### Comparing maximum shift of a host atom and density of states near the Fermi level across tin vacancies

The table below lists the maximum shift of a host atom and density of states near the Fermi level of 10 tin vacancies, all calculated with r2SCAN in the unnamed code.

| crystal | crystal structure | defect | max. shift of a host atom (Å) | DOS within 0.4 eV of the Fermi level (states/eV per atom) |
|---|---|---|---|---|
| Ag4SnBi | F-43m | Sn vacancy, cell of 23 atoms | 0.7 | 0.34 |
| ScAgSn | P-62m | Sn vacancy (next to 6 Ag and 3 Sc), cell of 26 atoms | 0.6 | 0.33 |
| Ge3Sn | P3m1 | Sn vacancy, cell of 35 atoms | 0.6 | 0.19 |
| AlCu3Ag3Sn | Pm | Sn vacancy, cell of 31 atoms | 0.5 | 0.29 |
| SiGe3Sn2 | P3m1 | Sn vacancy (site 2 of 2), cell of 23 atoms | 0.4 | 0.24 |
| Ge2Sn | P3m1 | Sn vacancy (site 1 of 2), cell of 23 atoms | 0.3 | 0.23 |
| Si4Ge3Sn4C5 | Pm | Sn vacancy (site 1 of 4), cell of 31 atoms | 0.3 | 0.17 |
| AgSnBi | R-3m | Sn vacancy, cell of 23 atoms | 0.3 | 0.27 |
| Sn4S5 | I4/m | Sn vacancy, cell of 35 atoms | 0.3 | 0.32 |
| WSnO4 | I4_1md | Sn vacancy, cell of 23 atoms | 0.2 | 0.37 |

The Sn vacancy in WSnO4 comes out with the highest density of states near the Fermi level in the table, 0.37 states/eV per atom, while the Sn vacancy in Si4Ge3Sn4C5 has the lowest, 0.17 states/eV per atom. In this table we could not see any clear relation between the density of states near the Fermi level and the maximum shift of a host atom. For the 4 crystals in the table that contain germanium, the mean density of states near the Fermi level comes to 0.21 states/eV per atom. For all the others it is 0.32 states/eV per atom.